The table covers 7 crystals of space group Cm that contain nitrogen. Each row gives the effective hole mass and volume per atom as calculated with PBEsol in Quantum ESPRESSO.

| crystal | hole mass (mₑ) | volume per atom (Å³) |
|---|---|---|
| Al3BN4 | 0.811 | 9.3 |
| AlGaInN3 | 0.431 | 12.3 |
| Sc2AlB5N8 | 1.393 | 8.8 |
| GaIn4BN6 | 0.239 | 12.6 |
| Sc2GaIn3N6 | 0.441 | 11.6 |
| Sc3AlBN5 | 0.620 | 10.3 |
| AlGa2P2N | 0.484 | 16.7 |

The extremes of the effective hole mass are Sc2AlB5N8 at 1.393 mₑ and GaIn4BN6 at 0.239 mₑ. The effective hole mass and the volume per atom tend to move in opposite directions in this table. An exception to this is AlGa2P2N compared with AlGaInN3. Its effective hole mass is larger (0.484 mₑ against 0.431 mₑ), and still its volume per atom (16.7 Å³) is larger than that of AlGaInN3 (12.3 Å³).